Calculations with SevenNet-l3i5 in SevenNet yield the outward shift of the neighbours, maximum shift of a host atom and defect formation energy of the 8 point defects in crystals that contain gallium in the table.

\begin{tabular}{lrrrrr}
\hline
crystal & crystal structure & defect & mean outward shift of neighbours (Å) & max. shift of a host atom (Å) & defect formation energy (eV) \\
\hline
Al2GaIn3As6 & P3m1 & Al vacancy (site 2 of 2), cell of 35 atoms & -0.54 & 1.893 & 2.61 \\
Al2Ga3In2As7 & Cm & As vacancy (next to 2 Ga and 2 In), cell of 27 atoms & -0.29 & 0.653 & 1.98 \\
Al2Ga3As5 & R3m & Al vacancy (site 2 of 2), cell of 39 atoms & -0.26 & 0.286 & 2.47 \\
GaIn3N4 & P3m1 & N vacancy (site 2 of 4), cell of 31 atoms & -0.12 & 0.139 & 1.76 \\
AlGaO3 & C2/m & Al-on-Ga antisite, cell of 30 atoms & -0.06 & 0.080 & -2.91 \\
GaAlN2 & P3m1 & Al-on-Ga antisite, cell of 36 atoms & -0.05 & 0.056 & -1.89 \\
Ga2AsP & Cmm2 & As-on-P antisite (site 2 of 2), cell of 32 atoms & 0.08 & 0.081 & 0.14 \\
AlGa2In3N6 & Cm & Ga vacancy (site 2 of 2), cell of 35 atoms & 0.26 & 0.339 & 7.00 \\
\hline
\end{tabular}

As a tendency, crystals whose maximum shift of a host atom is larger also have a higher defect formation energy. A counterexample is the Al vacancy in Al2GaIn3As6, whose maximum shift of a host atom of 1.893 Å is larger than the 0.339 Å of the Ga vacancy in AlGa2In3N6, while its defect formation energy, 2.61 eV, is lower than the 7.00 eV found for the Ga vacancy in AlGa2In3N6. A mean maximum shift of a host atom of 0.756 Å holds for the 4 crystals that contain indium, and one of 0.126 Å for the others.

Energies are for neutral defects whose atoms are exchanged with the pure elements.